**Calculated density of states near the Fermi level, mean nearest-neighbour distance and formation energy of crystals of space group I4/m**

The density of states near the Fermi level, mean nearest-neighbour distance and formation energy of 7 crystals of space group I4/m appear in the table that follows. They come from calculations with PBEsol, carried out in VASP 6.6.1.

```
crystal,DOS within 0.2 eV of the Fermi level (states/eV per atom),mean nearest-neighbour distance (Å),formation energy (eV/atom)
PtIr4,1.04,2.695,0.0485
Al4Co,0.48,2.642,-0.1686
HfTi4N5,0.43,2.093,-1.9396
Sr2TiIrO6,0.43,2.086,-2.5187
Al4Ni,0.40,2.672,-0.1770
HfRuSn2O6,0.36,2.097,-1.7819
Sr2TiTaO6,0.21,2.117,-3.1860
```

Crystals with a larger mean nearest-neighbour distance tend, on the whole, to have a higher formation energy as well. This does not hold for every pair. Although the mean nearest-neighbour distance of Sr2TiTaO6 (2.117 Å) is larger than that of HfTi4N5 (2.093 Å), the formation energy of Sr2TiTaO6 is lower: −3.1860 eV/atom against −1.9396 eV/atom. Although HfRuSn2O6 and Sr2TiTaO6 share practically the same mean nearest-neighbour distance (2.097 Å, 2.117 Å), their formation energies of −1.7819 eV/atom and −3.1860 eV/atom are clearly apart. It should be borne in mind that such calculations cannot tell us whether every one of these crystals can be made. Some exist only on paper.